### Calculated elastic constant C33, entropy at 298 K, shear modulus and elastic constant C11 of crystals that contain oxygen

The following table gives the calculated elastic constant C33, entropy at 298 K, shear modulus and elastic constant C11 of 7 crystals that contain oxygen. The calculations were carried out with PBEsol in Quantum ESPRESSO.

\begin{tabular}{lrrrr}
\hline
crystal & C33 (GPa) & entropy at 298 K (J/(K·mol of atoms)) & shear modulus (GPa) & C11 (GPa) \\
\hline
Ba2CuIO2 (R-3m) & 65.7 & 37.0 & 14 & 68 \\
SrAuO2 (P4/mmm) & 130.7 & 33.4 & 49 & 306 \\
RbLiO (P4/nmm) & 0.9 & 26.4 & 9 & 74 \\
MgZn2O3 (P3m1) & 225.2 & 20.1 & 41 & 214 \\
MgZnO2 (R-3m) & 318.4 & 18.6 & 85 & 310 \\
CaMgC2O6 (R-3) & 110.3 & 15.8 & 45 & 203 \\
LiCoO2 (R-3m) & 226.1 & 13.2 & 92 & 370 \\
\hline
\end{tabular}

The elastic constant C33 ranges from 0.9 GPa for RbLiO to 318.4 GPa for MgZnO2. Crystals with a higher elastic constant C33 tend to have a higher elastic constant C11 as well. An exception is provided by Ba2CuIO2 and RbLiO. The elastic constant C33 is higher for Ba2CuIO2, at 65.7 GPa compared with 0.9 GPa, yet the elastic constant C11 of Ba2CuIO2 is lower, at 68 GPa compared with 74 GPa. Averaged over the 3 crystals that contain magnesium, the elastic constant C33 amounts to 218.0 GPa. For the rest of the table the corresponding mean is 105.8 GPa.